## Calculated volume per atom, density of states near the Fermi level and formation energy of crystals of space group Amm2

We calculated the volume per atom, density of states near the Fermi level and formation energy of 6 crystals of space group Amm2 with PBEsol, using VASP, and collected the results in the table below.

```
crystal,volume per atom (Å³),DOS within 0.2 eV of the Fermi level (states/eV per atom),formation energy (eV/atom)
Sc3Ta3Al2N2,15.36,0.558,-0.8598
NiIrSi,12.62,0.718,-0.4880
TiWMoSi3,14.08,0.159,-0.3829
Ti2In3Au3,18.29,0.656,-0.2184
CdAu2GeS4,22.39,0.338,-0.1273
TaCuTe3,24.32,0.603,0.0718
```

On the whole, the formation energy goes up with the volume per atom: where the volume per atom is larger, the formation energy is mostly higher too. The trend does not hold for Sc3Ta3Al2N2 and NiIrSi. The volume per atom is 15.36 Å³ for Sc3Ta3Al2N2 and 12.62 Å³ for NiIrSi, while the formation energy is −0.8598 eV/atom for Sc3Ta3Al2N2, which is lower than the −0.4880 eV/atom of NiIrSi. Of all the crystals listed, TaCuTe3 has the largest volume per atom at 24.32 Å³, while NiIrSi has the smallest at 12.62 Å³.